### Calculated minimum direct gaps for crystals of space group R-3m

The table gives calculated minimum direct gaps for 17 crystals of space group R-3m. The calculations were done in VASP at the r2SCAN+rVV10 level. Before these calculations, the crystal structures had been relaxed with rev-vdW-DF2. The mean atomic mass column is simply worked out from each formula.

| crystal | mean atomic mass (u) | minimum direct gap (eV) |
|---|---|---|
| PbBr2 | 122 | 2.92 |
| SrGeI2F2 | 75 | 2.60 |
| GePbI2F2 | 95 | 2.29 |
| GeSnI2F2 | 81 | 2.22 |
| SnPbI4 | 139 | 2.20 |
| BaGeI2F2 | 84 | 1.83 |
| ZnSnS2 | 62 | 1.23 |
| Sc2SnTe4 | 103 | 0.82 |
| Bi2TeSe2 | 141 | 0.81 |
| Tl2O | 142 | 0.79 |
| MgIn2Se4 | 81 | 0.78 |
| PbBi2Te4 | 162 | 0.68 |
| PbBi2Se4 | 134 | 0.58 |
| SnBi2Te4 | 150 | 0.56 |
| ZnPbO2 | 76 | 0.39 |
| ZnPbS2 | 84 | 0.28 |
| GeSb2Te4 | 118 | 0.23 |

The minimum direct gap ranges from 0.23 eV for GeSb2Te4 up to 2.92 eV for PbBr2. The minimum direct gap and the mean atomic mass do not seem to be connected in any clear way here. Tl2O (0.79 eV) and MgIn2Se4 (0.78 eV) hardly differ in minimum direct gap. Their mean atomic masses, however, are 142 u and 81 u.